**Young's modulus, longitudinal speed of sound and Debye temperature across a set of crystals that contain copper**

None of the values in this table are measured. The Young's modulus, longitudinal speed of sound and Debye temperature of these 9 crystals that contain copper come from MACE-MPA-0 calculations carried out in MACE.

| crystal | structure | Young's modulus (GPa) | longitudinal speed of sound (km/s) | elastic Debye temperature (K) |
|---|---|---|---|---|
| Mn2InCuTe4 | I-42m | 39 | 3.392 | 176.8 |
| Al2CuAg | P4/mmm | 65 | 4.554 | 263.5 |
| Ta2NbCo2Cu | I4/mmm | 138 | 4.472 | 280.4 |
| Y3Zn2Cu | P4/mmm | 83 | 4.284 | 280.5 |
| NbCu3S4 | P-43m | 60 | 4.247 | 292.2 |
| MgCu4P2 | P4_2/mnm | 90 | 5.037 | 332.9 |
| Cu4SiGeS6 | P1 | 78 | 5.186 | 339.0 |
| NiCu | P4/mmm | 168 | 5.175 | 396.3 |
| CoNi6Cu | P4/mmm | 244 | 6.022 | 485.0 |

In most cases, going to a crystal with a higher Young's modulus also brings a higher longitudinal speed of sound. The tendency does not hold everywhere. Take Ta2NbCo2Cu and Cu4SiGeS6: Ta2NbCo2Cu has the higher Young's modulus, 138 GPa against 78 GPa, but its longitudinal speed of sound of 4.472 km/s is lower than the 5.186 km/s of Cu4SiGeS6. The highest Young's modulus in the table belongs to CoNi6Cu, at 244 GPa, and the lowest to Mn2InCuTe4, at 39 GPa.